### Density of states near the Fermi level and work function across films with (10-10) faces, computed values

For 15 films with (10-10) faces we computed the density of states near the Fermi level and work function with rev-vdW-DF2 in CP2K, and the results are collected in the table. The crystal structures were relaxed beforehand with PBEsol, a different method from the one used for these values.

| crystal | crystal structure | film | DOS within 0.2 eV of the Fermi level (states/eV per atom) | work function (eV) |
|---|---|---|---|---|
| TiNb3Al2Ru6(10-10) | P-3m1 | 7.5 Å | 0.692 | 4.24 |
| ZnAu(10-10) | NiAs type | 13.6 Å | 0.280 | 4.30 |
| Ta3MoC2(10-10) | – | 11 Å, Mo at the surface | 0.612 | 3.91 |
| GeSn(10-10) | P-3m1 | 7.4 Å, H-capped | 0.057 | 4.03 |
| Ta3WC2(10-10) | – | 11 Å, W at the surface | 0.572 | 4.27 |
| Ta2NbC3(10-10) | P-3m1 | 5.4 Å | 0.369 | 4.63 |
| Tc(10-10) | hcp | 7.1 Å | 1.069 | 4.78 |
| Os(10-10) | hcp | 14.2 Å | 0.952 | 4.85 |
| Zr2HfN3(10-10) | P-3m1 | 11.1 Å | 0.393 | 4.11 |
| Ti2CN(10-10) | R-3m | 3.5 Å | 0.378 | 3.53 |
| Ta3NbC2(10-10) | – | 11 Å, Nb at the surface | 0.571 | 3.43 |
| Ta2C(10-10) | CdI2 type | 13.4 Å | 0.638 | 3.92 |
| Si2C(10-10) | P-3m1 | 5.5 Å | 0.337 | 4.86 |
| VP(10-10) | NiAs type | 13.4 Å | 0.810 | 5.03 |
| LiAuSn2(10-10) | P-3m1 | 3.8 Å | 0.447 | 4.32 |

- In the work function column the two ends are VP(10-10) and Ta3NbC2(10-10): VP(10-10) has the largest work function with 5.03 eV, and Ta3NbC2(10-10) the smallest work function with 3.43 eV.
- The density of states near the Fermi level does not follow the work function in any clear way across these crystals.
- A similar work function does not mean a similar density of states near the Fermi level. Os(10-10) and Si2C(10-10) have 4.85 eV and 4.86 eV for the work function, but 0.952 states/eV per atom and 0.337 states/eV per atom for the density of states near the Fermi level.